Table of volume per atom and density for elemental crystals

Here we collect calculated volume per atom and density for 9 elemental crystals. The calculations used PBEsol and were run in VASP.

| crystal | volume per atom (Å³) | density (g/cm³) |
|---|---|---|
| La (hcp) | 34.50 | 6.7 |
| Sr (Cmce) | 52.22 | 2.8 |
| Mg (Cmce) | 23.89 | 1.7 |
| Al (hcp) | 16.33 | 2.7 |
| Co (I4/mmm) | 11.27 | 8.7 |
| Rh (fcc) | 13.50 | 12.7 |
| K (bcc) | 70.80 | 0.9 |
| Al (C2/c) | 17.33 | 2.6 |
| Zn (bcc) | 14.40 | 7.5 |

Crystals with a higher density mostly have a smaller volume per atom, though this is a tendency and not a strict rule. Compare La with Al (hcp). Although La has the higher density (6.7 g/cm³ versus 2.7 g/cm³), its volume per atom of 34.50 Å³ is larger than the 16.33 Å³ of Al (hcp). The larger volume per atom of La would by itself lower its density. What makes La denser than Al (hcp) is the mass of its atoms: on average 138.9 u, against 27.0 u for Al (hcp).